# Computed electron affinity, minimum direct gap and ionisation energy for films that contain germanium

I computed the electron affinity, minimum direct gap and ionisation energy for 13 films that contain germanium with LDA, using VASP, and collect the results in the following table. All structures were first relaxed with r2SCAN, and I used them as they were.

```
crystal	crystal structure	film	electron affinity (eV)	minimum direct gap (eV)	ionisation energy (eV)
SiGe2(101)	I4_1/amd	3.9 Å, H-capped	3.17	2.06	5.0
ThGeO4(001)	I4_1/a	8.6 Å	3.29	3.77	7.1
SiGe3(11-20)	R3m	9.9 Å, H-capped	3.69	0.94	4.5
SiGe(110)	zinc blende	15.7 Å, H-capped	3.74	0.78	4.5
GeSnN2(010)	Ima2	11.5 Å	4.03	1.14	4.7
Ge2Sb2Te5(010)	Cm	6.0 Å	4.09	0.71	4.8
Ge2BiSbTe5(010)	Cm	12.1 Å	4.26	0.66	4.9
HgGeS(11-20)	P3m1	8.9 Å	4.66	1.05	5.3
Al4GeO8(001)	C2/m	22.7 Å	4.73	2.16	6.9
Ge3N4(0001)	P6_3/m	7.7 Å	5.36	0.85	6.2
GeO2(001)	P4_12_12	12.6 Å	6.15	2.11	8.3
TiGeO4(100)	P-42_1m	9.1 Å	6.21	1.94	8.2
Ge2SnO6(001)	C2/c	10.6 Å	6.31	1.29	7.5
```

Among these crystals, the minimum direct gap of ThGeO4(001) is largest, at 3.77 eV, while that of Ge2BiSbTe5(010) is smallest, at 0.66 eV. Crystals with a higher ionisation energy mostly have a larger minimum direct gap as well. One counterexample is Ge2BiSbTe5(010) compared with SiGe3(11-20). Its ionisation energy is higher (4.9 eV versus 4.5 eV), while its minimum direct gap is smaller (0.66 eV versus 0.94 eV). Averaged over the 5 crystals that contain oxygen, the minimum direct gap is 2.25 eV. The remaining crystals average 1.02 eV.